**Results for crystals that contain strontium: longitudinal speed of sound and elastic constant C13**

This table covers 14 crystals that contain strontium. Their longitudinal speed of sound and elastic constant C13 come from PET-OMat-S calculations run in UPET. Such calculations leave open whether all of these crystals can be made. A few exist only on paper.

| crystal | structure | longitudinal speed of sound (km/s) | C13 (GPa) |
|---|---|---|---|
| RbKSr6 | P-6m2 | 2.462 | 2.44 |
| SrCoNO2 | P4/mmm | 5.587 | 80.92 |
| SrZn3Ga | I4mm | 3.562 | 42.19 |
| SrHfSb2 | R-3m | 3.538 | 42.72 |
| Sr2MnS4 | I4/mmm | 4.685 | 38.29 |
| Cs5Sr2Bi3 | I4/mmm | 2.159 | 7.26 |
| SrAg2BiP | I4mm | 3.101 | 42.32 |
| SrMoGeO6 | P312 | 5.709 | 48.16 |
| Sr2PCl | R-3m | 4.018 | 16.43 |
| SrSi2 | CdI2 type | 5.574 | 23.91 |
| Sr2TaFeO6 | P4/mmm | 6.509 | 81.87 |
| SrAg2Se2 | P-3m1 | 3.352 | 33.16 |
| SrAsH | R3m | 3.807 | 21.13 |
| Sr2CdMoS6 | I4/m | 4.433 | 44.08 |

Crystals with a higher elastic constant C13 mostly have a higher longitudinal speed of sound as well. The tendency fails for SrHfSb2 and SrSi2. Although SrHfSb2 has the higher elastic constant C13, 42.72 GPa against 23.91 GPa, its longitudinal speed of sound of 3.538 km/s is lower than the 5.574 km/s of SrSi2. Another case runs against the trend. SrAg2BiP has a higher elastic constant C13 than Sr2PCl, 42.32 GPa against 16.43 GPa, but its longitudinal speed of sound of 3.101 km/s is lower than the 4.018 km/s of Sr2PCl. At 81.87 GPa, the elastic constant C13 of Sr2TaFeO6 is the highest in the set, and at 2.44 GPa, that of RbKSr6 is the lowest. The 3 crystals that contain oxygen have a mean elastic constant C13 of 70.32 GPa, the others one of 28.54 GPa.